**A look at surface energy, work function and mean nearest-neighbour distance in films that contain copper**

For 12 films that contain copper, the surface energy, work function and mean nearest-neighbour distance shown below come from calculations with PBEsol, run in the unnamed plane-wave code.

```
crystal            crystal structure    film  surface energy (J/m²)  work function (eV)  mean nearest-neighbour distance (Å)
BaCuF4(010)                   Cmc2_1   7.1 Å                    0.3                6.03                               2.0886
CoCuSn4(101)                  P4/mmm   7.2 Å                    0.7                4.33                               2.6462
CuP2(110)                     P2_1/c  10.6 Å                    0.8                4.72                               2.2187
Al2CuAg(110)                    Pmmm   6.1 Å                    1.1                4.47                               2.5980
YCu(110)                   CsCl type   9.7 Å                    1.2                3.25                               2.7976
Al5Cu4Ag(010)                     Cm   4.1 Å                    1.3                4.59                               2.4987
CuAu3(311)                Cu3Au type   6.0 Å                    1.3                5.05                               2.6438
AlCu(100)                       C2/m  11.3 Å                    1.4                4.67                               2.5434
Lu4Zn2CuIr(10-10)               R-3m   5.5 Å                    1.5                3.44                               2.7587
Al6Ni2CuPt(11-20)               P3m1   4.1 Å                    1.7                4.67                               2.4419
AlCu3(010)                    P2_1/m   5.4 Å                    1.7                4.28                               2.4249
ZrTaCu(100)                     I4mm   5.8 Å                    2.3                4.18                               2.6388
```

BaCuF4(010) tops the list for work function with 6.03 eV, while YCu(110) comes last with 3.25 eV. By and large, the larger the work function, the smaller the mean nearest-neighbour distance. CuAu3(311) and AlCu3(010) go against this tendency. CuAu3(311) has the larger work function (5.05 eV against 4.28 eV), yet its mean nearest-neighbour distance is larger than that of AlCu3(010): 2.6438 Å compared with 2.4249 Å.